We calculated the band gaps of 11 crystals that contain selenium with MS2, using GPAW. The results are shown in the table below. These calculations did not relax the structures themselves. The structures had already been relaxed with PBE+D3(BJ). Unlike the other columns, the mean atomic mass needs no calculation of this kind. We can work it out from the formula alone.

| crystal | structure | band gap (eV) | mean atomic mass (u) |
|---|---|---|---|
| Mo2SeS3 | P3m1 | 0.78 | 61 |
| NbSeS | P-6m2 | 0.00 | 68 |
| ZrSnSe2S2 | Pm | 0.00 | 72 |
| GaSe | P6_3mc | 1.29 | 74 |
| ZrSe2 | CdI2 type | 0.22 | 83 |
| Mo2Te2SeS | P3m1 | 0.43 | 93 |
| Sn2Te2SeS | P3m1 | 0.00 | 101 |
| ZrHf2Se6 | P-31m | 0.34 | 102 |
| TaSe2 | CdI2 type | 0.00 | 113 |
| WTeSe | P3m1 | 0.71 | 130 |
| ReTeSe | P-6m2 | 0.00 | 131 |

In this table, the band gap and the mean atomic mass do not seem to be related in any clear way.